### Computed work function and surface energy, films that contain carbon

The table lists work function and surface energy for 8 films that contain carbon, calculated with PBE in GPAW 26.7.0.

\begin{tabular}{lrrrr}
\hline
crystal & crystal structure & film & work function (eV) & surface energy (J/m²) \\
\hline
Co2SeC(100) & Pmn2\_1 & 8.3 Å & 5.12 & 0.43 \\
Nb2TeC(100) & Imm2 & 8.0 Å & 4.36 & 0.95 \\
GeC(11-20) & R-3m & 13.0 Å & 4.41 & 1.30 \\
TaSiC2(10-10) & P6\_3mc & 8.4 Å & 4.03 & 1.55 \\
MoSiC2(11-20) & P6\_3mc & 7.8 Å & 4.62 & 1.82 \\
LuNi2B2C(100) & I4/mmm & 8.7 Å & 4.29 & 2.26 \\
Ti2AlC(10-10) & P6\_3/mmc & 13.3 Å & 3.70 & 2.59 \\
WMoC(010) & Pna2\_1 & 9.1 Å & 4.26 & 3.07 \\
\hline
\end{tabular}

The work function ranges from 3.70 eV for Ti2AlC(10-10) to 5.12 eV for Co2SeC(100). In most cases a higher surface energy comes with a smaller work function. The comparison between MoSiC2(11-20) and Nb2TeC(100) breaks the pattern. The surface energy is 1.82 J/m² for MoSiC2(11-20) and 0.95 J/m² for Nb2TeC(100), but the work function of MoSiC2(11-20), 4.62 eV, is larger than the 4.36 eV found for Nb2TeC(100). A further exception: LuNi2B2C(100) has the higher surface energy (2.26 J/m² against 1.55 J/m²), yet its work function is larger than that of TaSiC2(10-10) (4.29 eV against 4.03 eV).